## Crystals of three elements: calculated density, mean nearest-neighbour distance and maximum atomic spin moment

What follows is a table of 7 crystals of three elements with their density, mean nearest-neighbour distance and maximum atomic spin moment, each value calculated with LDA+U in the unnamed code.

| crystal | density (g/cm³) | mean nearest-neighbour distance (Å) | max. spin moment of an atom (μB) |
|---|---|---|---|
| Ga2CoO4 (spinel) | 6.16 | 1.963 | 2.46 |
| CoNi2O4 (spinel) | 5.96 | 1.919 | 2.29 |
| Al2CoO4 (spinel) | 4.53 | 1.906 | 2.44 |
| Fe2CoO4 (spinel) | 5.26 | 1.981 | 3.93 |
| ErRh3C (Pm-3m) | 11.95 | 2.208 | 2.97 |
| DyNiSb (half-Heusler) | 9.55 | 2.686 | 4.90 |
| V2CoO4 (spinel) | 5.19 | 1.960 | 2.46 |

The density ranges from 4.53 g/cm³ for Al2CoO4 up to 11.95 g/cm³ for ErRh3C. The density follows the mean nearest-neighbour distance fairly well, in the sense that crystals whose mean nearest-neighbour distance is larger mostly have a higher density too. An example that does not follow the pattern is Fe2CoO4, whose mean nearest-neighbour distance of 1.981 Å exceeds the 1.963 Å of Ga2CoO4, while the density of Fe2CoO4 (5.26 g/cm³) is lower than that of Ga2CoO4 (6.16 g/cm³).